For 8 single layers, the in-plane Young's modulus, minimum direct gap and ionisation energy were calculated in Quantum ESPRESSO at the PBE level and are listed in the table.

```
crystal  in-plane Young's modulus (N/m)  minimum direct gap (eV)  ionisation energy (eV)
SnSe2                             56.09                      1.1                   6.051
HfIN                             147.58                      2.2                   5.066
HfNCl                            126.47                      2.5                   6.721
CdSnCl6                           14.32                      3.0                   7.982
SnCl2                             16.04                      3.2                   6.790
CdSiCl6                           16.43                      3.8                   7.597
LiAlCl4                           28.67                      4.7                   7.626
CaBr2                             20.38                      5.3                   7.605
```

Sorting by ionisation energy roughly reverses the order by in-plane Young's modulus: a higher ionisation energy mostly goes with a lower in-plane Young's modulus. LiAlCl4 and SnCl2 break the pattern. LiAlCl4 has the higher ionisation energy, 7.626 eV to 6.790 eV, but its in-plane Young's modulus is higher, 28.67 N/m to 16.04 N/m.